The values below were calculated, not measured. They cover layer spacing and energy above the bulk for 11 sheets that contain zinc and were obtained with PBE+D3(BJ) in Quantum ESPRESSO 7.5.

| crystal | form | layer spacing (Å) | energy above the bulk (J/m²) |
|---|---|---|---|
| ZnCdCl4 | 3 layers | 5.8830 | 0.205 |
| ZnCdBr4 | 2 layers | 6.2849 | 0.218 |
| MgZnCl4 | 3 layers | 5.8657 | 0.209 |
| Zn2PBr | 2 layers | 6.8451 | 0.328 |
| ZnPbTe2 | 3 layers | 8.3898 | 0.346 |
| ZnCl2 | 5 layers | 5.3855 | 0.201 |
| ZnAl2S4 | 2 layers | 11.7953 | 0.868 |
| ZnCd2Cl6 | 2 layers | 5.8872 | 0.203 |
| ZnCd3Cl8 | 2 layers | 5.9078 | 0.198 |
| ZnBi2Se4 | 2 layers | 12.5853 | 0.412 |
| ZnCdBr2Cl2 | 2 layers | 6.1208 | 0.212 |

On the whole, a higher energy above the bulk went with a larger layer spacing in this table. The comparison of MgZnCl4 with ZnCd3Cl8 ran the other way. With 0.209 J/m² against 0.198 J/m², MgZnCl4 had the higher energy above the bulk, yet its layer spacing of 5.8657 Å was smaller than the 5.9078 Å of ZnCd3Cl8. The energy above the bulk ranged from 0.198 J/m² for ZnCd3Cl8 to 0.868 J/m² for ZnAl2S4.